All values in the table were calculated with LDA in the unnamed plane-wave code and give the density and volume per atom of 8 crystals of the CsCl type.

| crystal | density (g/cm³) | volume per atom (Å³) |
|---|---|---|
| FeCo | 9.0 | 10.6 |
| MnRh | 10.2 | 12.9 |
| ScPt | 11.8 | 16.8 |
| LiPb | 8.5 | 20.8 |
| YAu | 10.9 | 21.7 |
| LaZn | 7.0 | 24.2 |
| SrCd | 5.5 | 30.0 |
| RbBr | 4.4 | 31.2 |

ScPt has the highest density in the table (11.8 g/cm³), and RbBr has the lowest density (4.4 g/cm³). A higher density mostly goes with a smaller volume per atom. One exception is ScPt, whose density (11.8 g/cm³) is higher than that of FeCo (9.0 g/cm³) while its volume per atom (16.8 Å³) is larger than that of FeCo (10.6 Å³). The higher density of ScPt relative to FeCo, despite a larger volume per atom, follows from its heavier atoms: the mean atomic mass is 120.0 u for ScPt and 57.4 u for FeCo.